For 10 crystals that contain copper, we calculated the effective electron mass and density with PBE, using CP2K, and the results are collected in the table below. The mean atomic mass is included for reference and is obtained from the formula alone, not from the calculations.

```json
[
  {"crystal": "Ta2CuAgO6 (R32)", "mean atomic mass (u)": 62.93, "electron mass (mₑ)": 0.601, "density (g/cm³)": 8.918},
  {"crystal": "LiTa2CuO6 (R3)", "mean atomic mass (u)": 52.84, "electron mass (mₑ)": 0.870, "density (g/cm³)": 7.985},
  {"crystal": "ZrCuAgS3 (Cmcm)", "mean atomic mass (u)": 59.80, "electron mass (mₑ)": 0.407, "density (g/cm³)": 5.271},
  {"crystal": "ScInCu2O4 (C2/m)", "mean atomic mass (u)": 43.86, "electron mass (mₑ)": 0.501, "density (g/cm³)": 5.263},
  {"crystal": "CuSbS2 (C2/c)", "mean atomic mass (u)": 62.36, "electron mass (mₑ)": 0.436, "density (g/cm³)": 4.729},
  {"crystal": "BaNaCuO2 (C2/c)", "mean atomic mass (u)": 51.17, "electron mass (mₑ)": 0.722, "density (g/cm³)": 4.571},
  {"crystal": "CsCu2I3 (Cmcm)", "mean atomic mass (u)": 106.78, "electron mass (mₑ)": 0.283, "density (g/cm³)": 4.471},
  {"crystal": "Cd3Cu2P10 (R3m)", "mean atomic mass (u)": 51.60, "electron mass (mₑ)": 0.229, "density (g/cm³)": 4.298},
  {"crystal": "GaCuPCl (I2_12_12_1)", "mean atomic mass (u)": 49.92, "electron mass (mₑ)": 0.167, "density (g/cm³)": 3.777},
  {"crystal": "AlCuS2 (I-42d)", "mean atomic mass (u)": 38.66, "electron mass (mₑ)": 0.205, "density (g/cm³)": 3.408}
]
```

The highest density in the table belongs to Ta2CuAgO6 (8.918 g/cm³), and the lowest belongs to AlCuS2 (3.408 g/cm³). In general, the density is higher where the effective electron mass is larger, although the trend is not strict. An exception is BaNaCuO2: its effective electron mass is larger than that of ZrCuAgS3 (0.722 mₑ against 0.407 mₑ), yet its density is lower (4.571 g/cm³ against 5.271 g/cm³).